## Computed ionisation energy and minimum direct gap of films that contain aluminium

For 7 films that contain aluminium, the ionisation energy and minimum direct gap given below were calculated with optB88-vdW using CP2K 2026.2. A relaxation with r2SCAN preceded these calculations and fixed the structures.

```
crystal           crystal structure   film  ionisation energy (eV)  minimum direct gap (eV)
Sc3AlN4(11-20)                 R-3m  6.2 Å                   4.044                      1.5
Al3In2P5(11-20)                 R3m  4.0 Å                   6.016                      2.2
Al4PN3(11-20)                  P3m1  8.2 Å                   4.724                      1.1
AlGa3As2P2(010)                  Cm  9.8 Å                   5.414                      1.2
Al4GaAs5(010)                    Cm  8.0 Å                   5.494                      1.6
AlGa2SbAs2(100)               I-4m2  8.2 Å                   4.902                      0.8
Al2GaAsP2(11-20)               P3m1  5.9 Å                   5.664                      0.6
```

No clear link between ionisation energy and minimum direct gap can be seen in these values. Of the crystals listed, 4 contain phosphorus. Their mean ionisation energy is 5.454 eV, compared with 4.813 eV for the others. Al3In2P5(11-20) has the highest ionisation energy in the table, 6.016 eV, and Sc3AlN4(11-20) the lowest, 4.044 eV.